### Crystals that contain selenium: calculated mean nearest-neighbour distance and maximum zone-centre phonon frequency without LO shift

Listed below are 13 crystals that contain selenium together with their mean nearest-neighbour distance and maximum zone-centre phonon frequency without LO shift, as calculated with SevenNet-0 using SevenNet 0.13.0.

| crystal | mean nearest-neighbour distance (Å) | max. phonon at Γ, no LO shift (cm⁻¹) |
|---|---|---|
| CeSeO (half-Heusler) | 2.718 | 211.37 |
| HfSiSe4 (P-4m2) | 2.563 | 283.44 |
| Mg2Hg2Te3Se (Pmm2) | 2.756 | 236.91 |
| Sc2TeSe2 (I-4m2) | 2.674 | 268.68 |
| Mn5HgSe2S4 (P3m1) | 2.467 | 276.00 |
| Cd6TeSeS4 (P3m1) | 2.606 | 264.55 |
| MgCd4Se2S3 (Cm) | 2.707 | 241.93 |
| GaInTeSe (Fmmm) | 2.741 | 237.96 |
| Cd6SeS5 (P3m1) | 2.581 | 272.73 |
| CdSn2Pb3Se6 (Cmmm) | 2.945 | 135.81 |
| In2TeSe (P4/mmm) | 3.064 | 102.75 |
| Cr2SeS (P3m1) | 2.396 | 272.75 |
| Sb2SeO2 (I4/mmm) | 2.451 | 349.10 |

For most pairs of crystals, the one with the larger mean nearest-neighbour distance has the lower maximum zone-centre phonon frequency without LO shift. One counterexample is HfSiSe4, whose mean nearest-neighbour distance of 2.563 Å is larger than that of Cr2SeS (2.396 Å). Its maximum zone-centre phonon frequency without LO shift of 283.44 cm⁻¹ is nevertheless higher than the 272.75 cm⁻¹ found for Cr2SeS. With 349.10 cm⁻¹, the maximum zone-centre phonon frequency without LO shift of Sb2SeO2 is the highest in the table. That of In2TeSe, 102.75 cm⁻¹, is the lowest.